**Table of densities of states near the Fermi level for crystals that contain platinum**

For 8 crystals that contain platinum, we calculated the densities of states near the Fermi level with PBE in CP2K, and the results are gathered in the table below. Before these calculations, the structures were relaxed with a different method, PBEsol. We should keep in mind that the mean atomic mass comes from the formula alone, not from the calculations.

\begin{tabular}{lrrr}
\hline
crystal & structure & mean atomic mass (u) & DOS within 0.2 eV of the Fermi level (states/eV per atom) \\
\hline
PtRuW6 & P4/mmm & 174.9 & 0.911 \\
PtIrW6 & P4/mmm & 186.3 & 0.832 \\
LaPtGe & I4\_1md & 135.5 & 0.630 \\
Al2Ni2CuPt & P-4m2 & 71.7 & 0.622 \\
PtRuO4 & Cmmm & 60.0 & 0.614 \\
NiPtSi & I-4m2 & 94.0 & 0.502 \\
Cu5Pt & R-3m & 85.5 & 0.431 \\
Al4Ni3Pt & Pm & 59.9 & 0.352 \\
\hline
\end{tabular}

Crystals with a higher mean atomic mass mostly have a higher density of states near the Fermi level as well, although this is a tendency rather than a strict rule. Compare NiPtSi with Al2Ni2CuPt. Although the mean atomic mass of NiPtSi (94.0 u) is higher than that of Al2Ni2CuPt (71.7 u), the density of states near the Fermi level of NiPtSi (0.502 states/eV per atom) is lower than that of Al2Ni2CuPt (0.622 states/eV per atom). Averaged over the 3 crystals that contain nickel, the density of states near the Fermi level is 0.492 states/eV per atom, compared with 0.684 states/eV per atom for the remaining crystals.